### Calculated Fermi velocity, volume per atom and density of states near the Fermi level for crystals that contain niobium

Calculated data: Fermi velocity, volume per atom and density of states near the Fermi level of 7 crystals that contain niobium. Method: rMS-RPBEl. Program: VASP. Mean atomic mass does not depend on the calculations. The formula fixes it.

```
crystal  structure  mean Fermi velocity (×10⁵ m/s)  mean atomic mass (u)  volume per atom (Å³)  DOS within 0.2 eV of the Fermi level (states/eV per atom)
NbTe     NiAs type                             4.7                110.25                 21.10                                                      0.725
NbSe     NiAs type                             5.1                 85.94                 17.56                                                      0.732
NbS      NiAs type                             5.7                 62.48                 15.45                                                      0.650
NbAu2       P6/mmm                             6.3                162.28                 16.95                                                      0.316
NbSi2       I4/mmm                             7.0                 49.69                 14.66                                                      0.299
NbW           Cmmm                             7.4                138.37                 16.62                                                      0.631
ZrNbN2      P4/mmm                             8.4                 53.04                 11.39                                                      0.443
```

The Fermi velocity mostly runs against the volume per atom. A larger volume per atom tends to mean a lower Fermi velocity. An example that breaks the trend is NbAu2, whose volume per atom of 16.95 Å³ is larger than the 15.45 Å³ of NbS, but whose Fermi velocity of 6.3 ×10⁵ m/s is higher than the 5.7 ×10⁵ m/s of NbS.